Computed electron affinity, surface energy, minimum direct gap and ionisation energy of films that contain oxygen

The electron affinity, surface energy, minimum direct gap and ionisation energy of 16 films that contain oxygen were calculated with PBE in VASP and are listed below.

```
crystal           crystal structure    film  electron affinity (eV)  surface energy (J/m²)  minimum direct gap (eV)  ionisation energy (eV)
SnO2(100)                      Pbcn   4.8 Å                     6.5                   1.39                      1.4                    7.86
SnSiO4(110)                  C222_1  15.8 Å                     5.7                   0.54                      2.7                    8.26
MgGeO3(100)                    C2/m  11.6 Å                     5.1                   0.63                      1.7                    6.78
In2O3(0001)                    R-3c  12.3 Å                     5.0                   1.06                      1.2                    6.25
Si3GeO8(100)                   Cmmm   9.1 Å                     4.9                   1.13                      2.9                    7.74
TiWO4(001)                     P2/c   9.8 Å                     4.8                   0.67                      0.6                    5.20
ZnCdO2(11-20)                  P3m1   3.4 Å                     4.4                   0.56                      1.5                    5.87
PbSbClO2(100)                  Cmcm  11.4 Å                     4.3                   0.42                      1.8                    6.10
NaVO3(001)                     C2/c   5.6 Å                     4.2                   0.33                      3.1                    7.30
HfGeO4(100)                   I-4m2   5.8 Å                     4.0                   0.75                      2.6                    6.41
Al2CuAgO4(11-20)              P-6m2   5.8 Å                     3.7                   1.07                      1.1                    4.79
MgZnO2(100)                  Pmn2_1   5.0 Å                     3.5                   1.14                      2.2                    5.67
Ba2ZnMoO6(110)                Fm-3m   5.8 Å                     3.2                   0.66                      2.3                    5.25
LiAlO2(11-20)                  R-3m  12.7 Å                     2.3                   1.97                      3.6                    5.84
ZrO2(100)                  P4_2/nmc   9.0 Å                     2.2                   1.32                      3.0                    5.07
Sr2HfTiO6(100)                 I4/m   5.7 Å                     1.8                   0.89                      3.5                    5.32
```

Range of the electron affinity: from 1.8 eV for Sr2HfTiO6(100) to 6.5 eV for SnO2(100). In most cases, the crystal with the higher ionisation energy also has the larger electron affinity. Counterexample: HfGeO4(100) and TiWO4(001). Ionisation energy: 6.41 eV and 5.20 eV. Electron affinity: 4.0 eV and 4.8 eV. So HfGeO4(100) has the higher ionisation energy and yet the smaller electron affinity. Similar ionisation energy, different electron affinity: ZnCdO2(11-20) has 5.87 eV and 4.4 eV, LiAlO2(11-20) has 5.84 eV and 2.3 eV.